For 8 crystals of space group P-6m2 that contain carbon I calculated the volume per atom and density of states near the Fermi level with PBEsol, using GPAW. The results are in the table. The mean atomic mass needs no calculation beyond the formula itself.

\begin{tabular}{lrrr}
\hline
crystal & volume per atom (Å³) & DOS within 0.2 eV of the Fermi level (states/eV per atom) & mean atomic mass (u) \\
\hline
Cr4GaSiC2 & 10.57 & 0.88 & 41.23 \\
ZnCr4SiC2 & 10.51 & 0.69 & 40.68 \\
ZrAlInC & 16.42 & 0.54 & 61.26 \\
Ti4InGeC2 & 13.83 & 0.40 & 50.37 \\
BaNa4CS & 25.04 & 0.32 & 39.05 \\
Ti4AlInC2 & 14.14 & 0.32 & 44.66 \\
NbMo2CN2 & 10.18 & 0.29 & 54.14 \\
Na2TlBC2 & 15.22 & 0.25 & 47.53 \\
\hline
\end{tabular}

Cr4GaSiC2 has the highest density of states near the Fermi level in the table, 0.88 states/eV per atom, and Na2TlBC2 has the lowest density of states near the Fermi level, 0.25 states/eV per atom. In this set, knowing the mean atomic mass of a crystal tells me little about its density of states near the Fermi level.